Crystals that contain calcium: band gap and effective hole mass

Calculated values (LDA, SIESTA) of the band gap and effective hole mass are tabulated for 8 crystals that contain calcium. The calculations used structures previously relaxed with PBEsol.

| crystal | structure | band gap (eV) | hole mass (mₑ) |
|---|---|---|---|
| CaF2 | Pnma | 7.56 | 2.132 |
| K3Ca2Cl7 | I4/mmm | 4.54 | 2.012 |
| Ca2MgAs2H4O10 | P-1 | 3.80 | 3.211 |
| Na3Ca2Cl7 | I4/mmm | 3.38 | 2.574 |
| CaMgS2 | Fd-3m | 2.49 | 0.499 |
| CaMgS2 | Imma | 2.13 | 0.451 |
| Ca3Li3SbAsP | P-6 | 0.95 | 0.238 |
| Ba2CaSn3O9 | Cmmm | 0.76 | 0.988 |

Where the effective hole mass is larger, the band gap is mostly larger too. An exception is Ca2MgAs2H4O10: its effective hole mass is larger than that of CaF2 (3.211 mₑ against 2.132 mₑ), yet its band gap is smaller (3.80 eV against 7.56 eV).

An exception is also observed between Na3Ca2Cl7 and K3Ca2Cl7. With effective hole mass values of 2.574 mₑ and 2.012 mₑ, the larger effective hole mass belongs to Na3Ca2Cl7. However, the band gap of Na3Ca2Cl7 (3.38 eV) is smaller than that of K3Ca2Cl7 (4.54 eV). The largest band gap in the table is found for CaF2 (7.56 eV), the smallest for Ba2CaSn3O9 (0.76 eV). The band gaps obtained with LDA are usually underestimated relative to measurement.